Using GPAW with LDA, the minimum direct gap, electron affinity and ionisation energy were calculated for 8 sheets that contain oxygen. The table below shows what came out. The atomic positions and cell shapes come from an earlier relaxation with r2SCAN+rVV10.

```json
[
  {"crystal": "HfSnO3", "form": "single layer", "minimum direct gap (eV)": 3.757, "electron affinity (eV)": 2.319, "ionisation energy (eV)": 5.7},
  {"crystal": "CdH2O2", "form": "single layer", "minimum direct gap (eV)": 2.175, "electron affinity (eV)": 2.386, "ionisation energy (eV)": 4.6},
  {"crystal": "SnPHO3", "form": "2 layers", "minimum direct gap (eV)": 3.886, "electron affinity (eV)": 2.437, "ionisation energy (eV)": 6.0},
  {"crystal": "B2O3", "form": "2 layers", "minimum direct gap (eV)": 5.271, "electron affinity (eV)": 2.726, "ionisation energy (eV)": 7.4},
  {"crystal": "PbO", "form": "2 layers", "minimum direct gap (eV)": 2.590, "electron affinity (eV)": 2.743, "ionisation energy (eV)": 5.1},
  {"crystal": "SnO", "form": "single layer", "minimum direct gap (eV)": 2.844, "electron affinity (eV)": 3.138, "ionisation energy (eV)": 5.7},
  {"crystal": "GeO", "form": "5 layers", "minimum direct gap (eV)": 1.197, "electron affinity (eV)": 4.152, "ionisation energy (eV)": 5.1},
  {"crystal": "MoO3", "form": "2 layers", "minimum direct gap (eV)": 2.650, "electron affinity (eV)": 6.972, "ionisation energy (eV)": 8.7}
]
```

- Among these crystals, the ionisation energy is highest for MoO3, where it reaches 8.7 eV. It is lowest for CdH2O2, at 4.6 eV.
- The ionisation energy and the minimum direct gap tend to go together here. In most cases, a crystal whose ionisation energy is higher also has a minimum direct gap that is larger, although there can be exceptions.
- We can see an exception when we compare MoO3 with HfSnO3. MoO3 has the higher ionisation energy (8.7 eV against 5.7 eV), and yet its minimum direct gap of 2.650 eV is smaller than the 3.757 eV of HfSnO3.